Using UPET 0.3.1 with PET-MAD-S 1.6, we calculated the transverse speed of sound and formation energy of 9 crystals of four elements. The table summarizes the values.

```
crystal     structure  transverse speed of sound (km/s)  formation energy (eV/atom)
TiTaVSi6           P2                              4.69                      -0.475
Sr2Li2AsP        Pmm2                              2.78                      -1.095
TaAlCN           P3m1                              3.40                      -0.677
ZnCdPb2As4        I-4                              1.89                      -0.088
HfTi2MoN4        Pmm2                              4.65                      -1.568
Hf2V2CN3         C2/m                              3.65                      -1.358
NbV2CN2          Amm2                              4.60                      -0.815
CaY4CdSe8       F-43m                              1.78                      -1.985
CsKMg2F6        Fm-3m                              3.42                      -3.521
```

The formation energy ranges from -3.521 eV/atom for CsKMg2F6 to -0.088 eV/atom for ZnCdPb2As4. Knowing the transverse speed of sound of a crystal in this table says little about its formation energy. The transverse speed of sound of TaAlCN (3.40 km/s) is close to that of CsKMg2F6 (3.42 km/s), but the formation energy is clearly different, at -0.677 eV/atom against -3.521 eV/atom.